Maximum shift of a host atom and density of states near the Fermi level of carbon interstitials in crystals that contain carbon

The numbers in this table are calculated, not measured: maximum shift of a host atom and density of states near the Fermi level for 14 carbon interstitials in crystals that contain carbon, from PBE runs in VASP 6.6.1.

| crystal | crystal structure | defect | max. shift of a host atom (Å) | DOS within 0.4 eV of the Fermi level (states/eV per atom) |
|---|---|---|---|---|
| HfTa4C5 | Immm | C interstitial, cell of 31 atoms | 0.32 | 0.28 |
| ZrTa5C6 | P-3m1 | C interstitial, cell of 37 atoms | 0.38 | 0.30 |
| ZrTa2C3 | Pmmm | C interstitial, cell of 25 atoms | 0.61 | 0.28 |
| TaSiC2 | P3m1 | C interstitial, cell of 37 atoms | 0.34 | 0.31 |
| WC | WC type | C interstitial, +0.5% biaxial strain in the (0001) plane, cell of 37 atoms | 0.67 | 0.14 |
| TaC | rock salt | C interstitial, cell of 33 atoms | 0.35 | 0.30 |
| ZrHf2C2N | P3m1 | C interstitial, +2.4% biaxial strain in the (0001) plane, cell of 25 atoms | 0.61 | 0.23 |
| Hf4SiCN2 | C2/m | C interstitial, cell of 25 atoms | 0.25 | 0.30 |
| TaSi3C4 | P3m1 | C interstitial, cell of 33 atoms | 0.36 | 0.19 |
| Zr4HfCN4 | Cm | C interstitial, cell of 31 atoms | 1.36 | 0.28 |
| Ti2CN | R-3m | C interstitial, cell of 29 atoms | 0.60 | 0.32 |
| MoC | WC type | C interstitial, cell of 37 atoms | 0.06 | 0.22 |
| HfTi2CN2 | P3m1 | C interstitial, cell of 25 atoms | 0.67 | 0.35 |
| NbC | zinc blende | C interstitial, cell of 33 atoms | 0.30 | 0.44 |

Knowing the maximum shift of a host atom here doesn't tell you much about the density of states near the Fermi level. The density of states near the Fermi level runs from 0.14 states/eV per atom for the C interstitial in WC up to 0.44 states/eV per atom for the C interstitial in NbC.